Each row of the table is one of 10 crystals that contain chlorine. The columns hold shear modulus, bulk modulus and formation energy, and these were computed in SevenNet with SevenNet-0.

| crystal | structure | shear modulus (GPa) | bulk modulus (GPa) | formation energy (eV/atom) |
|---|---|---|---|---|
| Cu4ICl3 | P-43m | 10 | 53.74 | -0.3886 |
| Cu2BrCl | Pmc2_1 | 11 | 56.73 | -0.3891 |
| CsGaCl3 | Fm-3m | 11 | 21.39 | -1.5054 |
| La2C2BrN4Cl | Pm | 26 | 71.01 | -1.2868 |
| Y4Br3ClO4 | I4mm | 14 | 21.25 | -3.0254 |
| Ca2PbCl6 | P-3m1 | 11 | 37.26 | -2.0396 |
| Cs3Mg3Br5Cl4 | P-1 | 8 | 17.55 | -1.8838 |
| LiCl | rock salt | 22 | 41.92 | -1.8746 |
| Na3ICl2 | C2/c | 10 | 18.09 | -1.6826 |
| Sc3C2Cl | P-3m1 | 66 | 115.80 | -1.1207 |

Most crystals with a higher formation energy also have a higher bulk modulus. This is a tendency, not a strict rule. Not every pair fits. Compare Na3ICl2 (formation energy -1.6826 eV/atom, bulk modulus 18.09 GPa) with Ca2PbCl6 (formation energy -2.0396 eV/atom, bulk modulus 37.26 GPa). The formation energy is higher for Na3ICl2, and yet the bulk modulus is lower.